**Calculated mean nearest-neighbour distance and formation energy of crystals of space group Cm**

Here we collect calculated mean nearest-neighbour distance and formation energy for 12 crystals of space group Cm. The calculations used optB88-vdW and were run in CP2K. The mean atomic mass is included for reference. It is fixed by the formula, not computed.

| crystal | mean atomic mass (u) | mean nearest-neighbour distance (Å) | formation energy (eV/atom) |
|---|---|---|---|
| HfSn3S8 | 66 | 2.601 | -0.789 |
| HfPt2TeSe2S3 | 106 | 2.504 | -0.768 |
| Cd4SeS3 | 78 | 2.589 | -0.747 |
| Sc2Ge2Te5 | 97 | 2.847 | -0.731 |
| Al3B5As4N4 | 31 | 1.773 | -0.333 |
| ZnIn4SiN6 | 53 | 1.963 | -0.301 |
| Ga2Ge2Te5 | 103 | 2.764 | -0.116 |
| ZnIn4GeN6 | 57 | 2.023 | -0.110 |
| VWSi3Ge | 65 | 2.603 | -0.066 |
| ZnIn4SnN6 | 61 | 2.118 | -0.038 |
| TaSi2C3 | 46 | 1.803 | 0.550 |
| GeSn2C | 81 | 2.388 | 0.624 |

The mean nearest-neighbour distance ranges from 1.773 Å for Al3B5As4N4 to 2.847 Å for Sc2Ge2Te5. Crystals with a larger mean nearest-neighbour distance mostly have a higher mean atomic mass as well, though this is a tendency and not a strict rule. The trend does not hold for VWSi3Ge and HfPt2TeSe2S3. The mean nearest-neighbour distance is 2.603 Å for VWSi3Ge and 2.504 Å for HfPt2TeSe2S3, while the mean atomic mass is 65 u and 106 u respectively, so the mean atomic mass of VWSi3Ge is lower.